Calculated values of the transverse speed of sound, band gap, Young's modulus and volume per atom are reported for 17 crystals that contain silver. All calculations were performed with GPAW 26.7.0 at the PBEsol level.

| crystal | transverse speed of sound (km/s) | band gap (eV) | Young's modulus (GPa) | volume per atom (Å³) |
|---|---|---|---|---|
| LuYAgOs (F-43m) | 1.97 | 0.0 | 121 | 19.929 |
| AlAgS2 (P3m1) | 2.78 | 1.8 | 94 | 17.910 |
| Al2GaAg3S6 (P31m) | 2.60 | 1.3 | 88 | 18.103 |
| LiMg2Ag3 (P-3m1) | 2.01 | 0.0 | 67 | 16.968 |
| AgBi2S3Br (P2_1/m) | 1.64 | 0.6 | 52 | 23.290 |
| AlAgSe2 (I-42d) | 1.88 | 1.1 | 49 | 24.096 |
| AlGaAg2Te4 (I-4) | 1.78 | 0.7 | 49 | 29.771 |
| Li2Ag (P6/mmm) | 1.90 | 0.0 | 41 | 15.775 |
| Cs2GaAgF6 (Fm-3m) | 1.64 | 2.4 | 40 | 16.914 |
| CaLiAlAg (F-43m) | 1.87 | 0.0 | 37 | 19.334 |
| Ag2PbAsI (P3m1) | 1.33 | 0.3 | 37 | 26.747 |
| Li3Ag (P6_3/mmc) | 2.08 | 0.0 | 36 | 16.565 |
| LiAg2Br3 (Cmmm) | 1.46 | 0.7 | 33 | 22.374 |
| Cs2InAgCl6 (Fm-3m) | 1.72 | 0.8 | 33 | 27.910 |
| K4AgAuAs2 (C2/m) | 1.64 | 1.0 | 30 | 28.742 |
| Cs2AgBiBr6 (Fm-3m) | 1.38 | 1.1 | 26 | 35.081 |
| KAgCl2 (P-3m1) | 1.31 | 2.5 | 18 | 24.435 |

A broad positive correlation between Young's modulus and transverse speed of sound is observed, with a higher Young's modulus mostly going together with a higher transverse speed of sound. One counterexample is found in AgBi2S3Br, whose Young's modulus is higher than that of Li3Ag (52 GPa against 36 GPa) while its transverse speed of sound is lower (1.64 km/s against 2.08 km/s). For the 3 crystals that contain sulfur, the Young's modulus averages 78 GPa, against 44 GPa for all other entries.